For 10 crystals of space group Imm2 that contain phosphorus, the table reports the density and mean nearest-neighbour distance. These are calculated values: UPET was used with PET-OMat-S throughout. The mean atomic mass depends only on the formula and is listed for reference, not as a calculated result.

| crystal | density (g/cm³) | mean atomic mass (u) | mean nearest-neighbour distance (Å) |
|---|---|---|---|
| AlIn4AsP4 | 4.4 | 68.5 | 2.538 |
| Ga5As4P | 4.9 | 67.9 | 2.449 |
| TiVP2 | 4.6 | 40.2 | 2.426 |
| AlGa2As2P | 4.2 | 57.9 | 2.423 |
| Al2Ga3As3P2 | 4.1 | 55.0 | 2.416 |
| Al3AsP2 | 2.8 | 36.3 | 2.398 |
| Al2GaP3 | 2.9 | 36.1 | 2.383 |
| AlGa4P5 | 3.7 | 46.1 | 2.382 |
| Al3PN2 | 2.9 | 23.3 | 1.986 |
| TiSnP2N6 | 3.8 | 31.3 | 1.721 |

- As a general tendency, the mean nearest-neighbour distance is larger where the mean atomic mass is higher.
- Compare Al2Ga3As3P2 with TiVP2. Although Al2Ga3As3P2 has the higher mean atomic mass (55.0 u, against 40.2 u for TiVP2), its mean nearest-neighbour distance of 2.416 Å is smaller than the 2.426 Å of TiVP2.
- AlGa4P5 and Al3AsP2 also go against the tendency. Of the two, AlGa4P5 has the higher mean atomic mass (46.1 u versus 36.3 u), and still its mean nearest-neighbour distance is smaller, with 2.382 Å for AlGa4P5 against 2.398 Å for Al3AsP2.

Calculations of this kind do not show whether all of these crystals can be made, and some of them exist only on paper.